Band gap, lattice parameter a and density for a set of crystals with the half-Heusler structure

We calculated the band gap, lattice parameter a and density of 11 crystals with the half-Heusler structure with LDA. The runs were done in CP2K. The table shows the results.

\begin{tabular}{lrrr}
\hline
crystal & band gap (eV) & a (Å) & density (g/cm³) \\
\hline
ZrCoBi & 1.029 & 6.0971 & 10.5 \\
MnNiSb & 0.000 & 5.7722 & 8.1 \\
TiNiSn & 0.530 & 5.8012 & 7.7 \\
TiNiGe & 0.720 & 5.5278 & 7.0 \\
ScNiSb & 0.320 & 5.9688 & 7.0 \\
MgAgP & 0.000 & 6.0246 & 5.0 \\
MgNiP & 0.000 & 5.5153 & 4.5 \\
CsKSe & 1.808 & 7.8962 & 3.4 \\
CsKTe & 1.790 & 8.3983 & 3.4 \\
RbKTe & 1.952 & 8.1479 & 3.1 \\
CsKS & 2.031 & 7.6126 & 3.1 \\
\hline
\end{tabular}

Crystals with a larger band gap mostly have a larger lattice parameter a. TiNiGe is an exception. Its band gap is larger than that of MgAgP (0.720 eV against 0.000 eV). But its lattice parameter a is smaller: 5.5278 Å against 6.0246 Å. Consider CsKS 2.031 eV, CsKSe 1.808 eV, CsKTe 1.790 eV. One element goes down a group from each crystal to the next. The band gap falls every time. Among the crystals, 4 contain potassium. On average, their band gap is 1.895 eV. The remaining crystals average 0.371 eV.